**Tungsten vacancies, calculated outward shift of the neighbours, density of states near the Fermi level and maximum shift of a host atom**

Listed below are the outward shift of the neighbours, density of states near the Fermi level and maximum shift of a host atom of 7 tungsten vacancies. All values were obtained from calculations with LDA in VASP 6.6.1.

| crystal | crystal structure | defect | mean outward shift of neighbours (Å) | DOS within 0.4 eV of the Fermi level (states/eV per atom) | max. shift of a host atom (Å) |
|---|---|---|---|---|---|
| WMoN2 | Pmm2 | W vacancy, cell of 31 atoms | 0.063 | 0.44 | 0.095 |
| Al5W | P6_322 | W vacancy, cell of 47 atoms | 0.003 | 0.23 | 0.063 |
| WSi2 | I4/mmm | W vacancy, cell of 26 atoms | -0.029 | 0.16 | 0.043 |
| NbW2CN2 | P-6m2 | W vacancy, cell of 23 atoms | 0.056 | 0.24 | 0.112 |
| W2MoN3 | P-6m2 | W vacancy, cell of 23 atoms | 0.048 | 0.44 | 0.117 |
| NbW2C2N | P3m1 | W vacancy (next to 3 C and 3 N), cell of 23 atoms | 0.101 | 0.37 | 0.145 |
| WMo3N2 | Pmm2 | W vacancy (site 1 of 2), cell of 23 atoms | -0.010 | 0.53 | 0.110 |

A larger maximum shift of a host atom tends to go with a larger outward shift of the neighbours in this table. This does not hold for the W vacancy in W2MoN3 and the W vacancy in WMoN2. The maximum shift of a host atom of the W vacancy in W2MoN3 is larger (0.117 Å against 0.095 Å), but its outward shift of the neighbours is smaller (0.048 Å against 0.063 Å).